For 10 crystals that contain selenium we calculated the minimum direct gaps with PBE+D3, using CP2K, and collected the results in the table below. All crystal structures were first relaxed with PBEsol, and the calculations were then done on those structures. Keep in mind that the mean atomic mass is fixed by the formula alone and is not a calculated result.

```
crystal              mean atomic mass (u)  minimum direct gap (eV)
Cd5SeS4 (R3m)                          77                    0.765
Zn2Cd2TeSe3 (Cm)                       90                    0.384
Zn2Cd4Se3S3 (P3m1)                     76                    0.746
Mg3Zn5Se4S4 (Pm)                       53                    1.875
NaLiIn2Se4 (C222_1)                    72                    1.528
SnSe2 (Fd-3m)                          92                    0.447
Te2Se7 (P1)                            90                    0.241
Zn2SeS (P3m1)                          60                    1.527
Cd2TeSe (R3m)                         108                    0.254
Na2Li2SeO (R3m)                        26                    1.596
```

As a rule, the minimum direct gap is smaller where the mean atomic mass is higher. This is a tendency, not a strict law. SnSe2 and Te2Se7 go against this tendency. SnSe2 has the higher mean atomic mass of the two (92 u against 90 u), yet its minimum direct gap (0.447 eV) is larger than that of Te2Se7 (0.241 eV). The minimum direct gap ranges from 0.241 eV for Te2Se7 to 1.875 eV for Mg3Zn5Se4S4. On average, the minimum direct gap is 0.293 eV for the 3 crystals that contain tellurium, and 1.212 eV for the rest.